## Crystals of space group R-3m: mean nearest-neighbour distance and formation energy

For 11 crystals of space group R-3m, the mean nearest-neighbour distance and formation energy were calculated with PBEsol in GPAW 26.7.0 and are given in the table.

| crystal | mean nearest-neighbour distance (Å) | formation energy (eV/atom) |
|---|---|---|
| Ca3P2O8 | 1.723 | -2.91 |
| Cs4MnNi3F12 | 2.226 | -2.21 |
| Na7AgO4 | 2.123 | -0.89 |
| ScMn3S4 | 2.536 | -0.85 |
| SrCd2As2 | 2.743 | -0.43 |
| Mg4GaSb | 2.741 | -0.22 |
| Li5Cd2 | 2.816 | -0.18 |
| Ti2Mo3 | 2.659 | -0.15 |
| LiZn | 2.700 | -0.08 |
| Zn6As3P | 2.462 | 0.05 |
| ZrTa | 3.027 | 0.24 |

Mean nearest-neighbour distance ranges from 1.723 Å for Ca3P2O8 to 3.027 Å for ZrTa. Crystals with a higher formation energy mostly have a larger mean nearest-neighbour distance as well. An exception: Zn6As3P, with formation energy 0.05 eV/atom, has a mean nearest-neighbour distance of 2.462 Å, while SrCd2As2, with formation energy -0.43 eV/atom, has 2.743 Å. So Zn6As3P has the higher formation energy, but its mean nearest-neighbour distance is smaller.